Films with (111) faces: density of states near the Fermi level and mean nearest-neighbour distance

We calculate the density of states near the Fermi level and mean nearest-neighbour distance of 10 films with (111) faces with PBEsol in VASP 6.6.1 and collect the values in the table below.

| crystal | crystal structure | film | DOS within 0.2 eV of the Fermi level (states/eV per atom) | mean nearest-neighbour distance (Å) |
|---|---|---|---|---|
| LaIn3(111) | – | 8 Å, In at the surface | 0.903 | 3.2036 |
| Au(111) | fcc | 11.8 Å | 0.307 | 2.8845 |
| InPt3(111) | Cu3Au type | 6.9 Å | 0.941 | 2.7752 |
| Pd(111) | fcc | 13.4 Å | 2.196 | 2.7339 |
| CuAu3(111) | Cu3Au type | 4.6 Å | 0.316 | 2.6930 |
| Ta2Nb7(111) | – | 8 Å, Ta at the surface | 1.247 | 2.6767 |
| Pd2Ru(111) | – | 13 Å, Ru at the surface | 1.634 | 2.6693 |
| Pt2Rh3(111) | – | 11 Å, Pt at the surface | 1.229 | 2.6509 |
| Fe3Ni(111) | Cu3Au type | 8.1 Å | 1.304 | 2.4547 |
| NiSi2(111) | – | 12 Å, Si at the surface | 0.304 | 2.3119 |

Of all entries, LaIn3(111) reaches the largest mean nearest-neighbour distance (3.2036 Å), while NiSi2(111) stays at the smallest (2.3119 Å). Sorting by the density of states near the Fermi level leaves the mean nearest-neighbour distance without any clear pattern.